## Calculated volume per atom, density and formation energy across crystals that contain platinum

For 15 crystals that contain platinum, we calculate the volume per atom, density and formation energy with PET-OMat-S, running the calculations in UPET 0.3.1, and collect the results in the table below. The mean atomic mass does not come from the calculations. It follows directly from the chemical formula.

```
crystal               volume per atom (Å³)  density (g/cm³)  mean atomic mass (u)  formation energy (eV/atom)
MnFe4Ni8PdPt2 (Fmm2)                  12.2           10.575                 77.78                     -0.1044
Fe3Ni3Pt2 (P-4m2)                     12.6           12.123                 91.72                     -0.1480
Ni2CuPt (P3m1)                        12.6           12.424                 94.00                      0.0235
Al2Cu5Pt (R-3m)                       12.9            9.111                 70.85                     -0.2717
Ni2PtRuSi2Ge2 (P1)                    14.2            9.009                 76.87                     -0.4366
TiPtSi (Pnma)                         15.0           10.027                 90.34                     -0.9980
Ag2Pt3Ru5 (Cmmm)                      15.0           14.448                130.63                      0.3647
AlAgPtRu (P-43m)                      15.2           11.795                107.75                     -0.1433
Li2Cd2Pd3Pt9 (Fmm2)                   15.5           15.469                144.60                     -0.2840
PdPt2Mo3Si3 (P3m1)                    17.5            9.142                 96.52                     -0.0013
Zn3Pt3Sb2 (Pmm2)                      17.7           11.988                128.11                     -0.1919
ScPt (CsCl type)                      18.1           11.022                120.02                     -1.2123
Pt2Re2SnSb (R3m)                      20.1           13.821                167.18                      0.6019
Hg3Pt3Sn2 (Pm)                        21.2           13.959                178.05                     -0.1315
Pt2Bi3Sb (R-3)                        25.8           12.236                189.81                     -0.2455
```

The volume per atom ranges from 12.2 Å³ for MnFe4Ni8PdPt2 up to 25.8 Å³ for Pt2Bi3Sb. Crystals with a higher mean atomic mass mostly have a larger volume per atom as well. The trend does not hold for Ag2Pt3Ru5 and PdPt2Mo3Si3. The mean atomic mass of Ag2Pt3Ru5 (130.63 u) exceeds that of PdPt2Mo3Si3 (96.52 u), while the volume per atom of Ag2Pt3Ru5 (15.0 Å³) is smaller than the 17.5 Å³ of PdPt2Mo3Si3. Li2Cd2Pd3Pt9 and ScPt break the pattern too. Li2Cd2Pd3Pt9 has the higher mean atomic mass, 144.60 u against 120.02 u, yet its volume per atom of 15.5 Å³ is smaller than the 18.1 Å³ of ScPt. The 3 crystals that contain antimony have a mean volume per atom of 21.2 Å³, while the others average 15.2 Å³.